# Comparing crystals with the zinc-blende structure by band gap, bulk modulus and lattice parameter a

The table below lists the band gap, bulk modulus and lattice parameter a of 9 crystals with the zinc-blende structure, all calculated with PBE+D3 in CP2K 2026.2.

| crystal | band gap (eV) | bulk modulus (GPa) | a (Å) |
|---|---|---|---|
| SiC | 1.42 | 218 | 4.3599 |
| InN | 0.00 | 125 | 5.0460 |
| GaP | 1.60 | 78 | 5.4782 |
| LuS | 0.00 | 68 | 5.9259 |
| InP | 0.49 | 62 | 5.9337 |
| InAs | 0.00 | 52 | 6.1534 |
| GaSb | 0.00 | 48 | 6.1887 |
| HgTe | 0.00 | 39 | 6.5804 |
| LaAs | 1.38 | 43 | 6.7893 |

SiC has the highest bulk modulus in the table, at 218 GPa, and HgTe the lowest, at 39 GPa. The lattice parameter a generally moves against the bulk modulus. Crystals with a higher bulk modulus mostly show a smaller lattice parameter a, even if not all of them do. LaAs and HgTe go against this trend. LaAs has the higher bulk modulus (43 GPa against 39 GPa), yet its lattice parameter a is larger, at 6.7893 Å against 6.5804 Å. Down the group, the bulk modulus drops steadily: InN 125 GPa, InP 62 GPa, InAs 52 GPa.